Computed density and mean nearest-neighbour distance across crystals of space group P2_13 that contain oxygen

For 6 crystals of space group P2_13 that contain oxygen, the table gives the density and mean nearest-neighbour distance. These are calculated values, obtained with PBE in VASP. The mean atomic mass is not a calculated result. It follows directly from the chemical formula.

```
crystal  density (g/cm³)  mean atomic mass (u)  mean nearest-neighbour distance (Å)
ZrTeO               6.90                 78.27                                 2.41
HfSO                8.15                 75.52                                 2.24
SnSO                5.65                 55.59                                 2.32
ZrSO                4.88                 46.43                                 2.26
GaHO2               5.45                 25.68                                 1.38
SiO2                2.11                 20.03                                 1.62
```

The mean nearest-neighbour distance spans a range from 1.38 Å for GaHO2 up to 2.41 Å for ZrTeO, which mark the smallest and largest values in the set. As a rough rule in this set, the higher the mean atomic mass, the larger the mean nearest-neighbour distance, with some pairs breaking the pattern. HfSO runs against this trend. Its mean atomic mass is higher than that of SnSO (75.52 u against 55.59 u), yet its mean nearest-neighbour distance is smaller (2.24 Å against 2.32 Å).